### Comparison of crystals that contain sulfur by minimum direct gaps

For 16 crystals that contain sulfur, the minimum direct gaps given below were calculated with G0W0@PBE in VASP. Geometries come from a separate, earlier relaxation with PBEsol. The mean atomic mass is independent of the calculations, being determined by the formula.

```json
[
  {"crystal": "KLiS2 (P6_3/mmc)", "mean atomic mass (u)": 27.5, "minimum direct gap (eV)": 2.69},
  {"crystal": "LiGaS2 (P-3m1)", "mean atomic mass (u)": 35.2, "minimum direct gap (eV)": 3.13},
  {"crystal": "NaNbS3 (R3c)", "mean atomic mass (u)": 42.4, "minimum direct gap (eV)": 1.45},
  {"crystal": "CdSiCS (P3m1)", "mean atomic mass (u)": 46.1, "minimum direct gap (eV)": 1.68},
  {"crystal": "AlInS3 (P6_3/mmc)", "mean atomic mass (u)": 47.6, "minimum direct gap (eV)": 2.24},
  {"crystal": "CuAsS2 (P3m1)", "mean atomic mass (u)": 50.6, "minimum direct gap (eV)": 0.97},
  {"crystal": "NbCu3S4 (P-43m)", "mean atomic mass (u)": 51.5, "minimum direct gap (eV)": 2.88},
  {"crystal": "ZrS2 (Fd-3m)", "mean atomic mass (u)": 51.8, "minimum direct gap (eV)": 1.07},
  {"crystal": "MgScS2I (I-4m2)", "mean atomic mass (u)": 52.1, "minimum direct gap (eV)": 3.98},
  {"crystal": "LaAlS3 (I-4m2)", "mean atomic mass (u)": 52.4, "minimum direct gap (eV)": 1.70},
  {"crystal": "Cu2S (Pn-3m)", "mean atomic mass (u)": 53.1, "minimum direct gap (eV)": 1.69},
  {"crystal": "MgBeHgS3 (P3m1)", "mean atomic mass (u)": 55.0, "minimum direct gap (eV)": 2.14},
  {"crystal": "CdS (NiAs type)", "mean atomic mass (u)": 72.2, "minimum direct gap (eV)": 1.44},
  {"crystal": "CdS (P6_3mc)", "mean atomic mass (u)": 72.2, "minimum direct gap (eV)": 1.91},
  {"crystal": "MgCdHgS3 (P3m1)", "mean atomic mass (u)": 72.2, "minimum direct gap (eV)": 1.34},
  {"crystal": "MgHgS2 (P-4m2)", "mean atomic mass (u)": 72.3, "minimum direct gap (eV)": 1.96}
]
```

The smallest minimum direct gap, 0.97 eV, belongs to CuAsS2, and the largest, 3.98 eV, to MgScS2I. The minimum direct gap and the mean atomic mass show no clear relation in this table. With a minimum direct gap of 1.45 eV, NaNbS3 nearly matches CdS (NiAs type) at 1.44 eV, yet the mean atomic mass differs markedly, 42.4 u against 72.2 u.